Collected below are the formation energy and density of 18 crystals of space group P-3m1, obtained from LDA calculations carried out with CP2K.

```json
[
  {"crystal": "InB2As3", "formation energy (eV/atom)": 0.26, "density (g/cm³)": 6.0},
  {"crystal": "GaCBr", "formation energy (eV/atom)": -0.06, "density (g/cm³)": 5.5},
  {"crystal": "InGe2BiTe5", "formation energy (eV/atom)": -0.15, "density (g/cm³)": 7.1},
  {"crystal": "Ga4GeTe7", "formation energy (eV/atom)": -0.17, "density (g/cm³)": 6.8},
  {"crystal": "In2GeBi2Te7", "formation energy (eV/atom)": -0.21, "density (g/cm³)": 7.4},
  {"crystal": "Al2Ni", "formation energy (eV/atom)": -0.33, "density (g/cm³)": 4.8},
  {"crystal": "Cd5PbSe6", "formation energy (eV/atom)": -0.46, "density (g/cm³)": 7.6},
  {"crystal": "AlCo2Si2", "formation energy (eV/atom)": -0.59, "density (g/cm³)": 5.7},
  {"crystal": "Ti3SnSe8", "formation energy (eV/atom)": -0.90, "density (g/cm³)": 5.7},
  {"crystal": "Sn2Sb2O5", "formation energy (eV/atom)": -0.92, "density (g/cm³)": 6.7},
  {"crystal": "Sc4GeTe7", "formation energy (eV/atom)": -1.05, "density (g/cm³)": 5.7},
  {"crystal": "ZnCd5O6", "formation energy (eV/atom)": -1.20, "density (g/cm³)": 8.2},
  {"crystal": "YAl5N6", "formation energy (eV/atom)": -1.58, "density (g/cm³)": 4.7},
  {"crystal": "Sc2InN3", "formation energy (eV/atom)": -1.58, "density (g/cm³)": 6.0},
  {"crystal": "AlGaAg2O4", "formation energy (eV/atom)": -1.84, "density (g/cm³)": 7.0},
  {"crystal": "Al2SiPbO6", "formation energy (eV/atom)": -2.33, "density (g/cm³)": 5.9},
  {"crystal": "ScAl2GaO6", "formation energy (eV/atom)": -3.17, "density (g/cm³)": 4.5},
  {"crystal": "Y2O3", "formation energy (eV/atom)": -3.91, "density (g/cm³)": 5.8}
]
```

Ordering the crystals by density does not bring any clear order into their values of formation energy. Taken together, the 6 crystals that contain aluminium reach a mean density of 5.4 g/cm³. For the remaining crystals the mean is 6.5 g/cm³.